Point defects in crystals that contain lead: maximum shift of a host atom and outward shift of the neighbours

Calculated maximum shift of a host atom and outward shift of the neighbours are given for 9 point defects in crystals that contain lead, using r2SCAN+rVV10 as implemented in the unnamed plane-wave code.

```
crystal      crystal structure                                                defect  max. shift of a host atom (Å)  mean outward shift of neighbours (Å)
PbS                  rock salt                           S vacancy, cell of 31 atoms                          0.072                                -0.072
BaTi2PbO6                 Imm2             O vacancy (site 3 of 3), cell of 29 atoms                          0.129                                 0.079
SnPbTeS                    R3m                           S vacancy, cell of 27 atoms                          0.132                                -0.072
SnPb5Te4S2                  Pm      S-on-Te antisite (site 1 of 4), cell of 24 atoms                          0.229                                -0.139
MgSn2Pb2Se5               Imm2  Se vacancy (next to 4 Pb and 2 Sn), cell of 29 atoms                          0.246                                -0.141
CaTi2PbO6                 P4mm     Ca-on-Ti antisite (site 2 of 2), cell of 40 atoms                          0.259                                 0.194
Cd4PbS5                   C2/m   S vacancy (next to 4 Cd and 2 Pb), cell of 29 atoms                          0.326                                -0.079
Pb2Bi2Te5                P-3m1           Te vacancy (next to 6 Bi), cell of 35 atoms                          0.597                                -0.174
ZrTiPb2O6                 P4mm                          Pb vacancy, cell of 29 atoms                          0.680                                -0.006
```

Within this table, outward shift of the neighbours gives little indication of maximum shift of a host atom. Across the set, outward shift of the neighbours spans -0.174 Å (the Te vacancy in Pb2Bi2Te5) to 0.194 Å (the Ca-on-Ti antisite in CaTi2PbO6). Among the 3 crystals that contain oxygen, the mean outward shift of the neighbours is 0.089 Å. For all others it is -0.113 Å.